Calculated maximum shift of a host atom and outward shift of the neighbours of point defects in crystals that contain silicon

This table presents the maximum shift of a host atom and outward shift of the neighbours of 9 point defects in crystals that contain silicon. The values were computed with Tersoff using LAMMPS.

```
crystal  crystal structure                                                                                      defect  max. shift of a host atom (Å)  mean outward shift of neighbours (Å)
Si7C                    Cm  C-on-Si antisite (site 7 of 7), −0.75% biaxial strain in the (001) plane, cell of 32 atoms                            0.4                                -0.330
Si5Ge               Cmc2_1                                                         Si-on-Ge antisite, cell of 36 atoms                            0.1                                -0.041
SiGe7                 Amm2                                           Si-on-Ge antisite (site 2 of 5), cell of 32 atoms                            0.0                                -0.032
Si3Ge5                  Cm                                          Si-on-Ge antisite (site 7 of 10), cell of 32 atoms                            0.0                                -0.031
Si3Ge                  R3m                                           Si-on-Ge antisite (site 1 of 2), cell of 32 atoms                            0.0                                -0.030
SiGe                Pmc2_1                                 Ge-on-Si antisite (next to 3 Ge and 1 Si), cell of 24 atoms                            0.0                                 0.032
SiC                 P6_3mc  Si-on-C antisite (site 1 of 2), +3.6% biaxial strain in the (0001) plane, cell of 32 atoms                            0.2                                 0.155
SiGe5                   R3                                                  Si vacancy (site 1 of 2), cell of 23 atoms                            0.2                                 0.156
Si7Ge                   Pm                                                  Si vacancy (site 3 of 7), cell of 31 atoms                            0.2                                 0.203
```

The values of the outward shift of the neighbours and the maximum shift of a host atom vary independently of each other in this table, as far as can be seen. The outward shift of the neighbours is largest for the Si vacancy in Si7Ge, with 0.203 Å, and smallest for the C-on-Si antisite in Si7C, with -0.330 Å.